# Table of density, formation energy and volume per atom for crystals of space group C2/m that contain tin

The following table holds calculated values. It gives the density, formation energy and volume per atom for 13 crystals of space group C2/m that contain tin. The calculations used PBEsol in VASP.

| crystal | density (g/cm³) | formation energy (eV/atom) | volume per atom (Å³) |
|---|---|---|---|
| Na6CdSn2 | 3.2 | −0.1741 | 28.410 |
| Al8Sn3C3 | 4.2 | 0.2229 | 17.321 |
| MgSnO3 | 5.1 | −2.1334 | 12.319 |
| TiSn3Te2Se2S4 | 5.2 | −0.4950 | 25.393 |
| SrAg2SnS4 | 5.6 | −0.6681 | 20.530 |
| Sn7Se5S2 | 6.0 | −0.4449 | 25.567 |
| CdCu2SnO4 | 6.3 | −1.0759 | 13.927 |
| Cd2Sn3O8 | 6.6 | −1.5490 | 13.703 |
| La4AlAgSn2 | 7.1 | −0.5515 | 27.001 |
| SnPb4Te4S | 7.9 | −0.3783 | 31.261 |
| Cu5AuSn6 | 8.9 | −0.0917 | 19.053 |
| ZrHf2SnO8 | 9.0 | −3.0627 | 10.742 |
| CuAu3Sn4 | 10.9 | −0.1825 | 21.444 |

CuAu3Sn4 has the highest density in the table, at 10.9 g/cm³. Na6CdSn2 has the lowest, at 3.2 g/cm³. No clear link between the formation energy and the density appears in this table.